# Computed formation energy, volume per atom, band gap and density for a set of crystals of space group Cm that contain oxygen

The table below lists the formation energy, volume per atom, band gap and density of 13 crystals of space group Cm that contain oxygen, all calculated with r2SCAN in the unnamed plane-wave code.

```
crystal,formation energy (eV/atom),volume per atom (Å³),band gap (eV),density (g/cm³)
Mg3Al2SnO8,-2.83,10.630,3.7,4.168
Ba2Sr2CaO5,-2.88,18.159,2.9,5.212
CdCu2SiSeO3,-1.22,13.945,0.0,5.873
Sc2TiSnO7,-3.09,13.752,4.7,4.045
ScAlO3,-3.44,10.746,3.6,3.707
HfMoO5,-2.71,14.293,2.1,5.883
Ti2RuWO8,-2.47,12.124,0.2,5.805
HfTiNbVO8,-3.14,12.485,0.6,5.522
HfTiNb2O8,-3.12,12.539,0.0,5.961
NbW3O8,-2.08,12.427,0.0,8.601
Y2HfNbO7,-3.45,13.511,0.0,6.270
TaNb3O10,-2.91,13.806,2.2,5.324
TiNbO4,-3.00,12.659,0.0,4.477
```

HfMoO5 and Ti2RuWO8 have almost equal density, 5.883 g/cm³ and 5.805 g/cm³, yet their band gap is quite different: 2.1 eV for the first and 0.2 eV for the second. As a rule, crystals with a higher density tend to have a smaller band gap, though the tendency is not strict. Compare HfMoO5 with TiNbO4. Although HfMoO5 has the higher density (5.883 g/cm³ versus 4.477 g/cm³), its band gap of 2.1 eV is larger than that of TiNbO4, which is 0.0 eV.